**Band gap on the k-point mesh and maximum atomic spin moment across crystals of space group Pnma that contain germanium**

Calculations with PBE+U in VASP gave the band gap on the k-point mesh and maximum atomic spin moment listed here. The table holds 14 crystals of space group Pnma that contain germanium. Zero stands for any gap under 0.1 eV.

```
crystal    gap on the k-point mesh (eV)  max. spin moment of an atom (μB)
VZnGeO4                             0.2                              2.72
SrCoGeO4                            2.4                              2.73
ZnCrGeO4                            0.0                              3.74
CrCdGeO4                            0.1                              3.74
MgFeGeO4                            2.0                              3.75
MnTlGeO4                            0.0                              4.63
EuPt2Ge                             0.0                              6.70
EuRuGe2                             0.0                              6.70
EuTcGe                              0.0                              6.71
GdCoGe                              0.0                              6.94
GdZn2Ge                             0.0                              6.96
Gd3RhSiGe                           0.0                              6.96
GdCo2Ge                             0.0                              6.98
Gd3CoGe2                            0.0                              6.99
```

Gd3CoGe2 has the largest maximum atomic spin moment, at 6.99 μB. VZnGeO4 has the smallest, at 2.72 μB. Crystals with a larger maximum atomic spin moment mostly have a smaller band gap on the k-point mesh. Compare MgFeGeO4 with ZnCrGeO4. MgFeGeO4 has the larger maximum atomic spin moment: 3.75 μB against 3.74 μB. Its band gap on the k-point mesh is larger, though: 2.0 eV against 0.0 eV. Split the table in two. The 6 crystals that contain oxygen have a mean maximum atomic spin moment of 3.55 μB. The rest have a mean of 6.87 μB. Compare ZnCrGeO4 and MgFeGeO4. The maximum atomic spin moment is almost equal (3.74 μB, 3.75 μB). The band gap on the k-point mesh is not (0.0 eV, 2.0 eV).